# The volume per atom, maximum zone-centre phonon frequency without LO shift, bulk modulus and band gap of crystals of four elements

For 9 crystals of four elements, the volume per atom, maximum zone-centre phonon frequency without LO shift, bulk modulus and band gap given below were calculated with PBEsol using VASP 6.6.1. Band gaps calculated with PBEsol are usually smaller than measured values.

```
crystal                 volume per atom (Å³)  max. phonon at Γ, no LO shift (cm⁻¹)  bulk modulus (GPa)  band gap (eV)
Cs2TiAg2Se4 (P4_2/mcm)                  29.3                                332.43                  26          1.228
RbSn2AsBr2 (P-6m2)                      31.2                                160.46                  32          0.000
ZnHg2Te2S (Imm2)                        29.0                                230.97                  50          0.000
ScAlAsP (Pmn2_1)                        22.2                                407.63                  67          0.000
Ca3BPO3 (P6_3/mmc)                      16.1                               1288.87                  70          2.419
ScCuTeO (Pmm2)                          17.7                                436.85                  81          0.000
YGa2InN4 (P2/m)                         11.4                                605.99                 158          0.213
Sr2HfSnO6 (P4/m)                        13.4                                771.40                 161          3.506
HfNbW2N4 (P3m1)                         10.4                                645.06                 345          0.000
```

On the whole, the maximum zone-centre phonon frequency without LO shift falls as the volume per atom rises, though the trend admits exceptions. Take Ca3BPO3 and YGa2InN4. The volume per atom of Ca3BPO3 is larger, 16.1 Å³ against 11.4 Å³, but its maximum zone-centre phonon frequency without LO shift, 1288.87 cm⁻¹, is higher than that of YGa2InN4, 605.99 cm⁻¹. Of all entries, the highest maximum zone-centre phonon frequency without LO shift belongs to Ca3BPO3 (1288.87 cm⁻¹) and the lowest maximum zone-centre phonon frequency without LO shift to RbSn2AsBr2 (160.46 cm⁻¹).